Table of distance to the site's neighbours, change in volume per atom and density of states near the Fermi level for point defects in crystals that contain tin

For 10 point defects in crystals that contain tin, the distance to the site's neighbours, change in volume per atom and density of states near the Fermi level given here were calculated with PBE+D3(BJ), using the unnamed plane-wave code.

| crystal | crystal structure | defect | mean distance to neighbours (Å) | change in volume (%) | DOS within 0.4 eV of the Fermi level (states/eV per atom) |
|---|---|---|---|---|---|
| Sn2TeSeS2 | P3m1 | Br-doped, cell of 36 atoms | 2.9177 | 2.06 | 0.3 |
| NbSn2Se2S4 | P3m1 | Bi-doped, cell of 36 atoms | 3.0455 | 0.71 | 0.3 |
| TaSnSe2S2 | Pm | As-doped, cell of 24 atoms | 2.6899 | 0.35 | 0.3 |
| PtSnTe4 | P2/m | Sb-doped, cell of 24 atoms | 3.0031 | 0.20 | 0.4 |
| ZrTi2SnTe8 | P2/m | In-doped, cell of 48 atoms | 2.9623 | -0.23 | 0.5 |
| HfNbSnS6 | P3m1 | P-doped, cell of 36 atoms | 2.4832 | -0.33 | 0.2 |
| ReSnS4 | P-6m2 | As-doped, cell of 24 atoms | 2.6052 | -0.35 | 0.3 |
| Sn2PbO3 | P2_1/m | Au-doped, cell of 24 atoms | 2.5802 | -1.10 | 0.1 |
| NbSnTe4 | P2/m | Pt-doped, cell of 24 atoms | 2.7157 | -1.80 | 0.5 |
| SnO | P4/nmm | 25% H, −0.75% biaxial strain in the (001) plane | 2.2973 | -4.91 | 0.3 |

The change in volume per atom is largest for Br-doped Sn2TeSeS2 and smallest for SnO with 25% H, with values of 2.06 % and -4.91 %. As a rule, though with some exceptions, the crystals with the larger distances to the site's neighbours also have the larger changes in volume per atom. Not every pair follows the pattern. For Pt-doped NbSnTe4 and P-doped HfNbSnS6, the distances to the site's neighbours are 2.7157 Å and 2.4832 Å, so Pt-doped NbSnTe4 has the larger distance to the site's neighbours, yet the changes in volume per atom are -1.80 % and -0.33 %, and the change in volume per atom of Pt-doped NbSnTe4 is the smaller one. For the 3 crystals in the table that contain selenium, the mean change in volume per atom comes to 1.04 %. The remaining crystals have a mean of -1.22 %.